For 17 point defects in crystals that contain oxygen I computed the gap between filled and empty levels and maximum atomic spin moment with WC in Quantum ESPRESSO 7.5. The table gives the results. The calculations start from structures previously relaxed with PBEsol.

| crystal | crystal structure | defect | gap between filled and empty levels (eV) | max. spin moment of an atom (μB) |
|---|---|---|---|---|
| TiMnO3 | R3c | Mn vacancy, cell of 39 atoms | 0.153 | 3.76 |
| AlFeBi2O6 | R3 | Ge-doped, cell of 40 atoms | 0.000 | 3.63 |
| Li2AlFeO4 | Pmn2_1 | Fe-on-Al antisite, cell of 32 atoms | 0.831 | 3.58 |
| Li2MgMn3O8 | R-3m | O vacancy (next to 1 Li and 3 Mn), cell of 27 atoms | 0.000 | 2.43 |
| HfGeO4 | I4_1/a | Hf vacancy, cell of 23 atoms | 0.000 | 0.64 |
| Na2SeO3 | P321 | Se vacancy, cell of 35 atoms | 0.000 | 0.57 |
| MgZnO2 | P4/mmm | F interstitial, cell of 33 atoms | 0.634 | 0.57 |
| Ta2O5 | Cmmm | 5% N | 0.693 | 0.56 |
| Ga2O3 | C2/m | 25% Hg | 0.000 | 0.42 |
| Ca6PtO8 | Fm-3m | Li interstitial, cell of 31 atoms | 0.145 | 0.36 |
| Hf3GeO8 | P-4m2 | Hf vacancy (site 2 of 2), cell of 23 atoms | 0.025 | 0.35 |
| SnO2 | P4_2/mnm | F interstitial, cell of 25 atoms | 0.566 | 0.34 |
| Ta3NbO10 | Amm2 | Nb interstitial, cell of 29 atoms | 0.045 | 0.33 |
| Si2N2O | Cmc2_1 | 25% P | 0.743 | 0.32 |
| SiO2 | C2 | 25% Sb | 0.431 | 0.21 |
| SiCO4 | P2_1 | Ga-doped, cell of 24 atoms | 0.000 | 0.17 |
| LiAlO2 | P3m1 | Pb-doped, cell of 36 atoms | 0.000 | 0.16 |

I find no clear link between the maximum atomic spin moment and the gap between filled and empty levels in this set. Ge-doped AlFeBi2O6 and the Fe-on-Al antisite in Li2AlFeO4 have nearly the same maximum atomic spin moment (3.63 μB and 3.58 μB) but clearly different gaps between filled and empty levels (0.000 eV and 0.831 eV).